## Crystals that contain tin: transverse speed of sound, minimum direct gap, shear modulus and Poisson's ratio

Here we turn to 13 crystals that contain tin. Their transverse speed of sound, minimum direct gap, shear modulus and Poisson's ratio, as calculated with PBEsol in the unnamed plane-wave code, are listed in the table that follows. Calculations of this type leave open whether all the crystals listed can be made, and some of them have so far existed only on paper.

```
crystal              structure  transverse speed of sound (km/s)  minimum direct gap (eV)  shear modulus (GPa)  Poisson's ratio
CsSnF3        cubic perovskite                             1.891                      1.4                17.49            0.334
SrSnS2                  P2_1/c                             2.085                      1.1                19.19            0.275
ThPdSn            half-Heusler                             2.105                      0.4                44.50            0.321
Ge2SnN4                     Cc                             3.353                      0.9                68.63            0.286
Hf2SiSnO8                 Immm                             3.577                      2.0                99.87            0.304
Li4Cd2GeSnS8                Pm                             2.144                      2.1                15.45            0.329
SiSnN2O                     Cc                             3.378                      2.4                48.54            0.217
CdSnSe2                    R3m                             1.536                      0.7                13.40            0.353
SrSn2PbO6               P4/mmm                             3.414                      2.3                90.46            0.263
Si5Ge7Sn2                 Imm2                             3.187                      0.2                46.25            0.230
ZnSnO3                     R3c                             3.345                      1.2                76.53            0.317
SnC                zinc blende                             3.585                      0.8                87.47            0.233
SiGeSn2O8                   P1                             1.845                      2.6                12.13            0.254
```

The Poisson's ratio does not appear to follow the minimum direct gap in any clear way across this table. The minimum direct gap is largest for SiGeSn2O8, where it reaches 2.6 eV, and smallest for Si5Ge7Sn2, where it comes to 0.2 eV.